**Crystals that contain indium: Poisson's ratio and longitudinal speed of sound**

This table holds calculated Poisson's ratio and longitudinal speed of sound for 8 crystals that contain indium. The method was vdW-DF-cx, run in SIESTA.

```
crystal            Poisson's ratio  longitudinal speed of sound (km/s)
InB3N4 (P-43m)               0.264                                 9.5
Li2InNi (F-43m)              0.297                                 4.4
In2AsP (P-4m2)               0.303                                 4.3
LiIn2Ir (Heusler)            0.343                                 4.0
In2SbP (P-4m2)               0.300                                 4.0
InAs (rock salt)             0.319                                 3.9
LiIn2Pt (Heusler)            0.347                                 3.6
In2CdSe4 (I-4)               0.304                                 3.2
```

Of all the crystals here, LiIn2Pt has the highest Poisson's ratio: 0.347. At the other end sits InB3N4, with 0.264. Here longitudinal speed of sound and Poisson's ratio mostly move in opposite directions. A higher longitudinal speed of sound usually comes with a lower Poisson's ratio. Compare LiIn2Ir and In2CdSe4. LiIn2Ir has the higher longitudinal speed of sound, 4.0 km/s against 3.2 km/s. But its Poisson's ratio, 0.343, is higher than the 0.304 of In2CdSe4. Take the averages. The 3 crystals that contain lithium come to 0.329 in Poisson's ratio, and the rest to 0.298.